The table below lists the mean nearest-neighbour distance, bulk modulus, density and formation energy of 7 crystals of three elements, calculated with PBE in VASP.

| crystal | mean nearest-neighbour distance (Å) | bulk modulus (GPa) | density (g/cm³) | formation energy (eV/atom) |
|---|---|---|---|---|
| Ti2PtMo (Heusler) | 2.7211 | 193.97 | 10.35 | −0.64 |
| NbAlMo2 (Heusler) | 2.7541 | 193.75 | 8.05 | −0.04 |
| Y4P3S (Pm-3m) | 2.8154 | 89.41 | 4.47 | −1.81 |
| La4P3N (Pm-3m) | 2.9513 | 77.10 | 5.35 | −1.35 |
| Hg2SeS (R-3m) | 2.8281 | 61.47 | 9.23 | 0.01 |
| RbPbBr3 (cubic perovskite) | 3.2372 | 18.73 | 4.14 | −1.33 |
| Rb5Ca2As3 (I4/mmm) | 3.4183 | 17.77 | 3.24 | −0.54 |

Ti2PtMo tops the table for density with 10.35 g/cm³, while Rb5Ca2As3 comes last with 3.24 g/cm³. On the whole, the mean nearest-neighbour distance tends to fall as the density rises. For La4P3N and Y4P3S the pattern is reversed: La4P3N has the higher density (5.35 g/cm³ vs 4.47 g/cm³) but the larger mean nearest-neighbour distance (2.9513 Å vs 2.8154 Å).

With PBE, the calculated volumes are typically slightly larger than measured, so the densities come out slightly too low.